### Table of lattice parameter a and minimum optical phonon frequency for crystals of space group P4/mmm that contain nitrogen

For 6 crystals of space group P4/mmm that contain nitrogen, the table gives the lattice parameter a and minimum optical phonon frequency as calculated with HSE06 in the unnamed code.

| crystal | a (Å) | min. optical phonon at Γ (cm⁻¹) |
|---|---|---|
| ZrHf3N4 | 3.20 | 110.81 |
| Ga2PN | 3.35 | −262.95 |
| HfNbMo2N4 | 3.09 | −262.41 |
| HfNbV2N4 | 3.08 | −708.94 |
| HfTi2NbN4 | 3.08 | 115.90 |
| ZrNbN2 | 3.16 | 138.23 |

No tendency connects the lattice parameter a with the minimum optical phonon frequency among these crystals. Similar lattice parameters a, 3.09 Å and 3.08 Å, go with clearly different minimum optical phonon frequencies in HfNbMo2N4 and HfNbV2N4: −262.41 cm⁻¹ and −708.94 cm⁻¹. The table follows the usual convention of reporting imaginary phonon frequencies as negative values. Any such value indicates that the structure is unstable in the form considered.